# A table of crystals of space group P3m1 that contain lead with their formation energy, volume per atom and density of states near the Fermi level

The values in the table were not taken from experiment but calculated with PBEsol in VASP 6.6.1: they gave the formation energy, volume per atom and density of states near the Fermi level of 16 crystals of space group P3m1 that contain lead. The mean atomic mass needed no calculation of the kind described above, since it followed from the formula alone.

```
crystal	formation energy (eV/atom)	mean atomic mass (u)	volume per atom (Å³)	DOS within 0.2 eV of the Fermi level (states/eV per atom)
CoNi3GePb	0.028	85.81	13.2	0.84
ZnPbPN	0.327	79.39	18.9	0.35
MoSnPbC	0.916	108.47	20.4	0.64
GePb5C4	1.311	115.67	20.7	0.22
PdPtPbSb	-0.351	157.62	21.0	0.45
ZnSnPbS3	-0.465	81.24	21.7	0.06
CoPb2TeSe2	-0.262	126.48	23.7	0.40
HgSnPbSe3	-0.350	127.24	25.8	0.16
Ge4SnPb	0.148	102.74	27.6	0.13
In3Pb5	0.018	172.56	28.4	0.56
HgPbTeS	-0.231	141.86	32.8	0.05
Ge3SnPb4	0.293	145.67	32.9	0.31
Ge2SnPb3	0.237	147.59	33.5	0.21
GeSnPb4	0.281	170.02	37.0	0.22
GePb5	0.323	184.77	37.9	0.27
SiPb7	0.404	184.81	38.0	0.38
```

- On the whole, the volume per atom was larger where the mean atomic mass was higher.
- For PdPtPbSb compared with Ge4SnPb, the tendency was reversed. The mean atomic mass was 157.62 u against 102.74 u, while the volume per atom was 21.0 Å³ against 27.6 Å³, so PdPtPbSb had the higher mean atomic mass and still the smaller volume per atom.
- The largest volume per atom in the table belonged to SiPb7, at 38.0 Å³, while CoNi3GePb had the smallest volume per atom, at 13.2 Å³.